### Work function and density of states near the Fermi level across a set of films that contain nitrogen

For 10 films that contain nitrogen, we calculated the work function and density of states near the Fermi level with AM05 in SIESTA 5.4.2, and the results are listed in the table. Before these calculations, the structures had been relaxed with PBE, which is not the method used for the values here.

```
crystal         crystal structure    film  work function (eV)  DOS within 0.2 eV of the Fermi level (states/eV per atom)
Zr4CN3(11-20)                R-3m   8.2 Å               2.377                                                       0.38
Ti2CN(10-10)                P-3m1   5.2 Å               2.354                                                       0.67
HfN(10-10)              NiAs type  10.9 Å               3.072                                                       0.38
TaN(10-10)                  P-62m  16.6 Å               3.901                                                       0.25
TiN(001)                rock salt  17.0 Å               2.835                                                       0.42
NbMoN2(11-20)               P-6m2   7.4 Å               3.766                                                       0.44
Nb4CS2N(11-20)              P-3m1   8.3 Å               3.778                                                       0.55
Zr2CN(110)                 P4/mmm  11.6 Å               2.698                                                       0.24
MoN(11-20)               P6_3/mmc   7.2 Å               3.934                                                       0.60
NbVCN(11-20)                 P3m1   8.7 Å               3.396                                                       0.69
```

If you look for a link between work function and density of states near the Fermi level in these data, you will not find a clear one. If we split the table, the 3 crystals that contain niobium average 0.56 states/eV per atom in density of states near the Fermi level, and the rest average 0.42 states/eV per atom. The highest density of states near the Fermi level in the table belongs to NbVCN(11-20), at 0.69 states/eV per atom, and the lowest to Zr2CN(110), at 0.24 states/eV per atom. With 3.901 eV and 3.934 eV, TaN(10-10) and MoN(11-20) are almost equal in work function, yet the density of states near the Fermi level is 0.25 states/eV per atom for TaN(10-10) and 0.60 states/eV per atom for MoN(11-20).